# Overview of work function and density of states near the Fermi level in films with (100) faces

For this table we calculated the work function and density of states near the Fermi level of 11 films with (100) faces, using LDA as implemented in CP2K 2026.2. Structure relaxation was done in an earlier step, using PBEsol.

| crystal | crystal structure | film | work function (eV) | DOS within 0.2 eV of the Fermi level (states/eV per atom) |
|---|---|---|---|---|
| ZrAg(100) | P4/nmm | 6.9 Å | 3.83 | 0.94 |
| TiGe2(100) | Fddd | 3.7 Å | 4.11 | 0.72 |
| Zr3Ga2(100) | P4/mbm | 3.6 Å | 4.13 | 1.56 |
| ZrTiSi2(100) | Pmn2_1 | 3.7 Å | 4.27 | 0.75 |
| TiAl2(100) | Cmmm | 7.8 Å | 4.32 | 0.76 |
| TiSiGe(100) | C2/m | 6.9 Å | 4.36 | 0.49 |
| Ni2SiGe(100) | P2_1 | 4.6 Å | 4.69 | 0.42 |
| Sb2Te3(100) | Immm | 8.6 Å | 4.69 | 0.49 |
| MoGe2(100) | Pnma | 12.6 Å | 4.98 | 0.48 |
| V3B4(100) | Immm | 5.9 Å | 5.03 | 0.54 |
| CoNi2Si6(100) | Immm | 7.6 Å | 5.09 | 0.27 |

Looking at density of states near the Fermi level and work function side by side, most crystals with a higher density of states near the Fermi level show a smaller work function. The trend does not hold for V3B4(100) and Ni2SiGe(100). V3B4(100) has a higher density of states near the Fermi level than Ni2SiGe(100) (0.54 states/eV per atom and 0.42 states/eV per atom). Its work function of 5.03 eV is still larger than the 4.69 eV of Ni2SiGe(100). If you split the table, the 3 crystals that contain zirconium come to a mean density of states near the Fermi level of 1.08 states/eV per atom, compared with 0.52 states/eV per atom for the rest. If you sort by density of states near the Fermi level, Zr3Ga2(100) comes out on top with 1.56 states/eV per atom, while CoNi2Si6(100) sits at the bottom with 0.27 states/eV per atom.